## Calculated defect formation energy, maximum shift of a host atom and outward shift of the neighbours of point defects in crystals that contain titanium

The table lists defect formation energy, maximum shift of a host atom and outward shift of the neighbours for 15 point defects in crystals that contain titanium. All values were obtained from MACE-MPA-0 calculations in MACE.

| crystal | crystal structure | defect | defect formation energy (eV) | max. shift of a host atom (Å) | mean outward shift of neighbours (Å) |
|---|---|---|---|---|---|
| TiVIn3Cu3 | P4mm | V vacancy, cell of 31 atoms | −1.020 | 0.4 | −0.12 |
| ZrTiC2 | P4/mmm | C vacancy (next to 4 Ti and 2 Zr), cell of 31 atoms | 0.304 | 0.2 | 0.13 |
| BaTiO3 | P4mm | O vacancy (next to 2 Ti), −1% biaxial strain in the (001) plane, cell of 29 atoms | 5.277 | 0.1 | 0.08 |
| SrCaTi2O6 | I-42m | Sr-on-Ca antisite, cell of 40 atoms | −0.078 | 0.1 | 0.07 |
| TiSiO4 | P-6m2 | Si vacancy, cell of 35 atoms | 15.656 | 0.3 | −0.09 |
| ZrHf2TiO8 | I-42m | O vacancy (3-fold site), cell of 23 atoms | 5.380 | 0.3 | 0.12 |
| LiTi2SbS6 | R3 | Ti vacancy (site 1 of 2), cell of 29 atoms | 5.317 | 0.5 | 0.03 |
| TiO2 | C2/m | O vacancy (site 4 of 4), cell of 35 atoms | 0.358 | 0.2 | 0.12 |
| TiTaNb2N4 | P3m1 | N vacancy (next to 3 Nb and 3 Ta), cell of 31 atoms | 3.317 | 0.0 | −0.01 |
| Ti3CN2 | P-3m1 | N vacancy, cell of 23 atoms | 3.030 | 0.1 | 0.06 |
| SrTiNi2Sb2 | R3m | Sr vacancy, cell of 23 atoms | 2.769 | 0.0 | −0.02 |
| TiTeS | – | Te-on-Ti antisite, sheet, cell of 36 atoms | 3.452 | 0.2 | 0.16 |
| ZrTiPt2Si4 | Pm | Si vacancy (site 1 of 4), cell of 31 atoms | 0.329 | 0.2 | −0.04 |
| Ti4H5 | P-42m | Ti vacancy, cell of 35 atoms | 1.625 | 0.2 | −0.07 |
| TiOsP | P-62m | Os vacancy, cell of 26 atoms | 0.903 | 0.2 | −0.02 |

Within this table, outward shift of the neighbours gives little indication of maximum shift of a host atom. Across the set, outward shift of the neighbours spans −0.12 Å (the V vacancy in TiVIn3Cu3) to 0.16 Å (the Te-on-Ti antisite in TiTeS).

The defects considered are neutral. Their energies are given for atoms exchanged with the pure elements.